### Computed surface energy and mean nearest-neighbour distance for films with (100) faces

Using PET-OMat-S in UPET 0.3.1, we computed the surface energy and mean nearest-neighbour distance of 11 films with (100) faces. The table summarizes what came out.

| crystal | crystal structure | film | surface energy (J/m²) | mean nearest-neighbour distance (Å) |
|---|---|---|---|---|
| MgGeN2(100) | Pna2_1 | 5.6 Å | 1.5 | 1.84 |
| Zn5Se2S3(100) | C2 | 4.3 Å | 0.6 | 2.26 |
| CoIrSiGe(100) | P2_1 | 9.3 Å | 1.4 | 2.33 |
| VCo2MoSi2(100) | Pmn2_1 | 7.1 Å | 2.9 | 2.33 |
| Fe3Co(100) | Pmma | 4.0 Å | 2.4 | 2.40 |
| NiCu5(100) | C2/m | 11.4 Å | 1.8 | 2.49 |
| Ga3Sb2As(100) | I-4m2 | 4.2 Å | 0.4 | 2.55 |
| W2Mo3(100) | C2/m | 6.4 Å | 3.0 | 2.61 |
| Ga5Mo2(100) | P4/mbm | 9.1 Å | 1.3 | 2.63 |
| PdPtSn8(100) | C222 | 9.6 Å | 0.6 | 2.73 |
| Hf3Ge2(100) | P4/mbm | 3.6 Å | 2.1 | 2.77 |

There is no clear connection here between surface energy and mean nearest-neighbour distance. The mean nearest-neighbour distance spans a range from 1.84 Å for MgGeN2(100) up to 2.77 Å for Hf3Ge2(100).